Calculated volume per atom and maximum zone-centre phonon frequency without LO shift of crystals of space group Cmcm

The volume per atom and maximum zone-centre phonon frequency without LO shift of 9 crystals of space group Cmcm were calculated with PBEsol in the unnamed code, and the results are collected in the following table. Only the mean atomic mass does not stem from the calculations, since the formula already determines it.

| crystal | volume per atom (Å³) | mean atomic mass (u) | max. phonon at Γ, no LO shift (cm⁻¹) |
|---|---|---|---|
| BaZnSO | 18.9 | 62.7 | 599.6 |
| SrPtS2O | 19.1 | 72.6 | 544.5 |
| Al3NiCuIr | 13.0 | 65.9 | 405.8 |
| Al3NiCuRu | 12.9 | 50.7 | 404.9 |
| FeCo3Ge | 11.1 | 61.1 | 300.4 |
| ZrGe2 | 17.8 | 78.8 | 255.7 |
| ZrGa2 | 17.9 | 76.9 | 251.9 |
| Sn | 37.7 | 118.7 | 201.3 |
| ZrPb2 | 24.6 | 168.5 | 159.1 |

If we order the crystals by volume per atom, the mean atomic mass mostly increases along the list, so a larger volume per atom tends to come with a higher mean atomic mass. One exception is BaZnSO compared with ZrGe2. Its volume per atom of 18.9 Å³ exceeds the 17.8 Å³ of ZrGe2, while its mean atomic mass of 62.7 u is lower than the 78.8 u of ZrGe2. The volume per atom is largest for Sn, at 37.7 Å³, and smallest for FeCo3Ge, at 11.1 Å³.